This memo covers 7 crystals that contain iron. For each one the table gives the mean nearest-neighbour distance, density of states near the Fermi level and degree of spin polarisation near the Fermi level, calculated with WC in SIESTA.

| crystal | mean nearest-neighbour distance (Å) | DOS within 0.2 eV of the Fermi level (states/eV per atom) | degree of spin polarisation (%) |
|---|---|---|---|
| Fe3Ni2 (R-3m) | 2.4065 | 1.116 | 70 |
| FeCoNiPd (P2/m) | 2.5333 | 0.910 | 68 |
| FeNi (R-3m) | 2.4790 | 0.843 | 58 |
| FePd3 (Pmmm) | 2.6726 | 0.713 | 48 |
| FePt3 (Cu3Au type) | 2.7342 | 1.061 | 36 |
| Fe2Ni (cubic Laves) | 2.4142 | 0.793 | 27 |
| BaFeO3 (cubic perovskite) | 2.1161 | 0.215 | 15 |

I find the highest degree of spin polarisation near the Fermi level for Fe3Ni2, 70 %, and the lowest degree of spin polarisation near the Fermi level for BaFeO3, 15 %. In general, a higher density of states near the Fermi level goes with a higher degree of spin polarisation near the Fermi level in this set, with some exceptions. One exception is FePt3: its density of states near the Fermi level is higher than that of FeNi (1.061 states/eV per atom against 0.843 states/eV per atom), yet its degree of spin polarisation near the Fermi level is lower (36 % against 58 %). Mean degree of spin polarisation near the Fermi level: 56 % for the 4 crystals that contain nickel, 33 % for the others.